Calculated defect formation energy, outward shift of the neighbours and maximum shift of a host atom for 11 titanium vacancies in crystals that contain oxygen (MACE-MPA-0, MACE).

<table>
<tr><th>crystal</th><th>crystal structure</th><th>defect</th><th>defect formation energy (eV)</th><th>mean outward shift of neighbours (Å)</th><th>max. shift of a host atom (Å)</th></tr>
<tr><td>BaTiO3</td><td>Amm2</td><td>Ti vacancy, +2.4% biaxial strain in the (001) plane, cell of 29 atoms</td><td>13.5</td><td>0.21</td><td>0.35</td></tr>
<tr><td>HfTi3O8</td><td>Cmmm</td><td>Ti vacancy (site 2 of 2), cell of 23 atoms</td><td>14.3</td><td>0.20</td><td>0.21</td></tr>
<tr><td>TiNbO4</td><td>I-4m2</td><td>Ti vacancy, cell of 29 atoms</td><td>2.8</td><td>0.17</td><td>0.22</td></tr>
<tr><td>TiTaO4</td><td>Cmmm</td><td>Ti vacancy, cell of 23 atoms</td><td>3.4</td><td>0.17</td><td>0.22</td></tr>
<tr><td>SrCaTi2O6</td><td>I-42m</td><td>Ti vacancy, cell of 39 atoms</td><td>14.2</td><td>0.16</td><td>0.32</td></tr>
<tr><td>HfTi2GeO8</td><td>Cmm2</td><td>Ti vacancy (site 2 of 2), cell of 23 atoms</td><td>14.2</td><td>0.16</td><td>0.20</td></tr>
<tr><td>TiGeO4</td><td>Cmmm</td><td>Ti vacancy, cell of 23 atoms</td><td>14.1</td><td>0.10</td><td>0.18</td></tr>
<tr><td>Sr2HfTiO6</td><td>I4/m</td><td>Ti vacancy, cell of 39 atoms</td><td>15.4</td><td>0.09</td><td>0.16</td></tr>
<tr><td>SrTiO3</td><td>cubic perovskite</td><td>Ti vacancy, cell of 39 atoms</td><td>14.6</td><td>0.07</td><td>0.11</td></tr>
<tr><td>TiSi2O6</td><td>C222</td><td>Ti vacancy, cell of 35 atoms</td><td>16.6</td><td>-0.04</td><td>0.09</td></tr>
<tr><td>TiSiO4</td><td>P2</td><td>Ti vacancy (site 2 of 2), cell of 35 atoms</td><td>16.3</td><td>-0.21</td><td>0.88</td></tr>
</table>

On the whole, crystals with a larger outward shift of the neighbours have a lower defect formation energy, though not without exception. Against the trend, the Ti vacancy in HfTi3O8 has a defect formation energy of 14.3 eV, higher than the 14.1 eV of the Ti vacancy in TiGeO4, even though its outward shift of the neighbours of 0.20 Å is larger than the 0.10 Å of the Ti vacancy in TiGeO4. Of all entries, the Ti vacancy in TiSi2O6 shows the highest defect formation energy (16.6 eV) and the Ti vacancy in TiNbO4 the lowest (2.8 eV). Each defect is neutral, and its energy assumes atoms are exchanged with the pure elements.